For 9 crystals of space group Amm2, we calculated band gap, minimum optical phonon frequency, transverse speed of sound and lattice parameter c with LDA as implemented in CP2K 2026.2, and the results are collected below.

\begin{tabular}{lrrrr}
\hline
crystal & band gap (eV) & min. optical phonon at Γ (cm⁻¹) & transverse speed of sound (km/s) & c (Å) \\
\hline
Al4As3P & 1.3 & 74 & 3.573 & 11.15 \\
Ca2AlSb & 0.0 & 86 & 2.797 & 11.27 \\
Ca2CdSb & 0.0 & 69 & 2.437 & 11.44 \\
Ca2InSb & 0.0 & 45 & 2.284 & 11.47 \\
Al4SbAs3 & 0.9 & 56 & 3.160 & 11.47 \\
In2IBr & 0.7 & 14 & 1.388 & 12.08 \\
GaIn3SbAs3 & 0.0 & 28 & 2.198 & 12.12 \\
GaIn3BiAs3 & 0.0 & 22 & 1.918 & 12.30 \\
AlGaIn2Sb3As & 0.0 & 34 & 2.261 & 12.34 \\
\hline
\end{tabular}

The transverse speed of sound and the minimum optical phonon frequency move in the same direction for most of these crystals, with a higher transverse speed of sound generally meaning a higher minimum optical phonon frequency. The tendency does not hold for Al4As3P compared with Ca2AlSb. Although the transverse speed of sound of Al4As3P is higher, at 3.573 km/s against 2.797 km/s, its minimum optical phonon frequency of 74 cm⁻¹ is lower than the 86 cm⁻¹ of Ca2AlSb. The 5 crystals that contain indium have a mean transverse speed of sound of 2.010 km/s, and the others one of 2.992 km/s. The highest transverse speed of sound in the table belongs to Al4As3P (3.573 km/s), the lowest to In2IBr (1.388 km/s).